For 14 crystals that contain gallium, the volume per atom and density of states near the Fermi level given in the table were obtained from PBE calculations performed with CP2K.

```
crystal             volume per atom (Å³)  DOS within 0.2 eV of the Fermi level (states/eV per atom)
GaAuTeS (R3m)                       26.9                                                      0.125
Ga2AsN (P3m1)                       17.6                                                      0.145
GaPt (P2_13)                        15.4                                                      0.227
ZrZn2Ga (P4/mmm)                    16.9                                                      0.320
CsGaRu2O6 (P4/mmm)                  13.6                                                      0.326
Ga2Ag (P4/mmm)                      19.0                                                      0.347
HfGa5Co (P4/mmm)                    16.3                                                      0.376
GaHg2 (P-62m)                       24.7                                                      0.380
GaP (WC type)                       18.0                                                      0.408
GaIr2Sb (P-6m2)                     18.6                                                      0.421
GaCuTe2 (R-3m)                      23.6                                                      0.644
GaMo4P2C (P-3m1)                    14.3                                                      0.668
NbGaCo2 (P4/mmm)                    13.1                                                      0.768
La2Ga4Pd3Ir (P4mm)                  20.0                                                      0.828
```

The volume per atom does not follow the density of states near the Fermi level in any evident way across this set.